# Formation energy and density of states near the Fermi level across crystals of space group Amm2 that contain silicon, computed values

The values in the table are computed ones: the formation energy and density of states near the Fermi level of 8 crystals of space group Amm2 that contain silicon, from r2SCAN runs in GPAW 26.7.0. The mean atomic mass is not a calculated property here. It is taken straight from the composition given by the formula.

```
crystal	formation energy (eV/atom)	mean atomic mass (u)	DOS within 0.2 eV of the Fermi level (states/eV per atom)
TiNiSi4	-0.133	36.5	0.51
TiIrSi4	-0.234	58.7	0.43
ZrTiTa2Si2	-0.240	92.9	0.76
TiWMoSi3	-0.287	68.7	0.14
TiNbSi4	-0.472	42.2	0.38
PdPt5SiGe2	-0.524	139.5	0.21
Ni2Pd3PtSi3	-0.632	79.6	0.23
PdPtSi	-0.658	109.9	0.20
```

Sorted from the highest density of states near the Fermi level to the lowest density of states near the Fermi level, the list starts with ZrTiTa2Si2 at 0.76 states/eV per atom and ends with TiWMoSi3 at 0.14 states/eV per atom. The density of states near the Fermi level and the formation energy broadly move together here. Where the density of states near the Fermi level is higher, the formation energy is mostly higher too. Compare Ni2Pd3PtSi3 with TiWMoSi3. Although Ni2Pd3PtSi3 has a higher density of states near the Fermi level (0.23 states/eV per atom versus 0.14 states/eV per atom), its formation energy is lower (−0.632 eV/atom versus −0.287 eV/atom).

Calculations of this kind do not tell us whether all of these crystals can actually be made. Some of them exist only on paper.